Maximum atomic spin moment, gap between filled and empty levels and distance to the site's neighbours for point defects in crystals that contain germanium

Unnamed-code calculations with PBEsol gave the maximum atomic spin moment, gap between filled and empty levels and distance to the site's neighbours of the 11 point defects in crystals that contain germanium tabulated below.

| crystal | crystal structure | defect | max. spin moment of an atom (μB) | gap between filled and empty levels (eV) | mean distance to neighbours (Å) |
|---|---|---|---|---|---|
| Sc2Ge2O7 | C2/m | In-doped, cell of 33 atoms | 0.2 | 0.00 | 2.02 |
| LiGe2N3 | Cmc2_1 | In-doped, cell of 36 atoms | 0.3 | 0.00 | 2.09 |
| ZnGeO3 | Pnma | P-doped, cell of 40 atoms | 0.3 | 0.25 | 2.26 |
| In2SiGeO7 | Cm | Al-doped, cell of 44 atoms | 0.3 | 0.30 | 1.78 |
| SiGeO4 | C222_1 | P-doped, cell of 24 atoms | 0.4 | 1.11 | 2.25 |
| In2Ge2O7 | C2/m | B-doped, cell of 33 atoms | 0.4 | 0.31 | 1.49 |
| CdGeP2 | I-42d | Ta-doped, cell of 32 atoms | 0.4 | 0.00 | 2.38 |
| Ga4GeO8 | C2/m | P-doped, cell of 39 atoms | 0.4 | 0.60 | 2.29 |
| Al2Ga2GeO8 | C2/m | N-doped, cell of 26 atoms | 0.6 | 1.02 | 1.92 |
| GeNi2O4 | spinel | Pb-doped, cell of 28 atoms | 1.5 | 0.00 | 2.12 |
| Ti2SiGeO8 | Immm | Er-doped, cell of 36 atoms | 3.1 | 0.00 | 2.10 |

P-doped ZnGeO3 and P-doped SiGeO4 have nearly the same distance to the site's neighbours (2.26 Å and 2.25 Å) but clearly different gap between filled and empty levels (0.25 eV and 1.11 eV). No clear link between distance to the site's neighbours and gap between filled and empty levels appears here.